# Band gaps for crystals that contain gallium

This memo covers 13 crystals that contain gallium. Their band gaps were calculated with SIESTA 5.4.2 using LDA, and the results are tabulated below. The geometries used here are those obtained from an earlier relaxation with PBEsol. Unlike the other columns, the mean atomic mass is fixed by the formula and not calculated.

| crystal | structure | mean atomic mass (u) | band gap (eV) |
|---|---|---|---|
| GaTlTeSe | Fmmm | 120.2 | 0.236 |
| GaMo3 | Pm-3n | 89.4 | 0.000 |
| Ga2In2AsP3 | Pmm2 | 67.1 | 0.552 |
| AlGaSbP | P3m1 | 62.4 | 0.000 |
| AlGaSbP | R3m | 62.4 | 0.000 |
| MnGaCo2 | Heusler | 60.6 | 0.000 |
| Sc2V2AlGaAs2 | Pm | 54.8 | 0.000 |
| YGaN2 | Pmc2_1 | 46.7 | 1.211 |
| GaCuO2 | P3m1 | 41.3 | 0.000 |
| Ga3AlN4 | P3m1 | 36.5 | 2.470 |
| LiGaS2 | Pmn2_1 | 35.2 | 1.398 |
| YAl2GaO6 | R32 | 30.9 | 2.646 |
| Al3Ga2N5 | R3m | 29.0 | 3.053 |

There is a general tendency for the mean atomic mass to be lower where the band gap is larger. Ga2In2AsP3 and GaCuO2 are an exception: the band gap of Ga2In2AsP3 is larger (0.552 eV against 0.000 eV), but its mean atomic mass of 67.1 u is higher than that of GaCuO2 (41.3 u).

Another departure from the trend is seen with GaTlTeSe and AlGaSbP (P3m1). The band gap of GaTlTeSe is larger than that of AlGaSbP (P3m1) (0.236 eV against 0.000 eV), but the mean atomic mass of GaTlTeSe is higher, at 120.2 u compared with 62.4 u. For the 3 entries that contain nitrogen, the mean band gap is 2.245 eV. The remaining entries have a mean of 0.483 eV.

Whether each of these crystals can actually be prepared is not shown by such calculations, and some of them are purely hypothetical.